The values below are band gaps of 18 crystals that contain oxygen, computed with PBE+D3(BJ) as implemented in VASP 6.6.1. Before these calculations, all structures had been relaxed with PBEsol. The mean atomic mass is not a calculated result but follows from the formula.

\begin{tabular}{lrr}
\hline
crystal & band gap (eV) & mean atomic mass (u) \\
\hline
Ag4SO (P-43m) & 0.9 & 79.92 \\
BiSbO4 (P2\_1/c) & 1.6 & 65.79 \\
Cd2SnO4 (Pbam) & 0.6 & 58.22 \\
Na2PbO2 (P2\_12\_12\_1) & 2.2 & 57.04 \\
SbO2 (C2/c) & 2.2 & 51.25 \\
Cs2TeSeO8 (I-4m2) & 0.0 & 50.03 \\
MgZnCd2O4 (P3m1) & 0.2 & 47.31 \\
LaAlO3 (R-3c) & 4.0 & 42.78 \\
SiGeSn2O8 (Pmmm) & 1.1 & 38.84 \\
MgSnO3 (R-3) & 2.8 & 38.20 \\
GeO2 (Fd-3m) & 2.5 & 34.88 \\
MgZnO2 (P3m1) & 1.8 & 30.42 \\
Li3AlGa2S5O (Cm) & 1.7 & 30.30 \\
MgGeO3 (C2/c) & 2.7 & 28.99 \\
AlGaO3 (Cm) & 3.2 & 28.94 \\
Al4SnO8 (C2/m) & 3.6 & 27.28 \\
Li3AlGa2O6 (C2/m) & 4.5 & 23.60 \\
SiO2 (P3\_221) & 5.8 & 20.03 \\
\hline
\end{tabular}

Of all entries, SiO2 has the largest band gap, 5.8 eV, and Cs2TeSeO8 the smallest, 0.0 eV. In this table, the band gap tends to fall as the mean atomic mass rises.

The tendency does not hold for LaAlO3 and Li3AlGa2S5O. With 42.78 u against 30.30 u, LaAlO3 leads in mean atomic mass, while its band gap of 4.0 eV is larger than the 1.7 eV of Li3AlGa2S5O. For the 5 crystals that contain aluminium, the mean band gap comes to 3.4 eV. The remaining crystals average 1.9 eV.